We calculated maximum zone-centre phonon frequency without LO shift, mean nearest-neighbour distance and density for 10 crystals of two elements with SCAN in VASP 6.6.1, and the results are collected in the table below. The average atomic mass needs no calculation of this kind, since the formula fixes it.

```
crystal,structure,"max. phonon at Γ, no LO shift (cm⁻¹)",mean nearest-neighbour distance (Å),mean atomic mass (u),density (g/cm³)
BP,zinc blende,837.15,1.959,21,2.999
SnO2,P4_2/nmc,731.69,2.022,50,7.420
HfC,zinc blende,568.97,2.163,95,10.158
AlSb,zinc blende,319.63,2.673,74,4.201
GaAs,zinc blende,262.78,2.453,72,5.282
Mg2Ge,antifluorite,260.89,2.752,40,3.138
Mg2Pb,antifluorite,207.57,2.967,85,5.281
ZnTe,zinc blende,182.78,2.635,96,5.688
InSb,zinc blende,155.25,2.826,118,5.651
SrHg,CsCl type,94.56,3.408,144,7.856
```

In most cases a higher mean atomic mass goes along with a higher density. The trend breaks for Mg2Pb and SnO2. With 85 u against 50 u, the mean atomic mass of Mg2Pb is higher, while its density of 5.281 g/cm³ is lower than the 7.420 g/cm³ of SnO2. Mg2Pb has the heavier atoms, yet it is the less dense of the two. The reason is that its atoms take up more room, 26.810 Å³ per atom against 11.243 Å³ for SnO2. Of all the crystals listed, HfC has the highest density (10.158 g/cm³) and BP the lowest (2.999 g/cm³).